Tabulated are calculated longitudinal speed of sound, volume per atom and Poisson's ratio (PET-OMat-S, UPET 0.3.1) for 10 crystals of space group Pm.

| crystal | longitudinal speed of sound (km/s) | volume per atom (Å³) | Poisson's ratio |
|---|---|---|---|
| Pd3PtIr2Ge3 | 4.18 | 15.479 | 0.39 |
| Hf2GeN4 | 4.77 | 15.132 | 0.36 |
| Ni3PdSi3Ge | 5.68 | 13.269 | 0.34 |
| Ni2PdPtSi2Ge2 | 4.94 | 14.458 | 0.33 |
| Ti3CoNi4Si4 | 6.68 | 12.666 | 0.32 |
| CoNi2PtSi4 | 5.89 | 12.851 | 0.32 |
| Ti3IrSi4 | 6.23 | 14.534 | 0.31 |
| Co2NiPtSi4 | 6.03 | 12.775 | 0.30 |
| Nb2Mo2Se3S3 | 4.57 | 18.837 | 0.25 |
| Zr3VB4 | 7.76 | 12.487 | 0.19 |

Nb2Mo2Se3S3 has the largest volume per atom (18.837 Å³), Zr3VB4 the smallest (12.487 Å³). Longitudinal speed of sound and volume per atom tend to move in opposite directions across the table. Compared with Ni3PdSi3Ge, Ti3IrSi4 has a higher longitudinal speed of sound, 6.23 km/s against 5.68 km/s, but a larger volume per atom, 14.534 Å³ against 13.269 Å³. Averaged over the 3 crystals that contain cobalt, the volume per atom is 12.764 Å³. The remaining crystals average 14.885 Å³.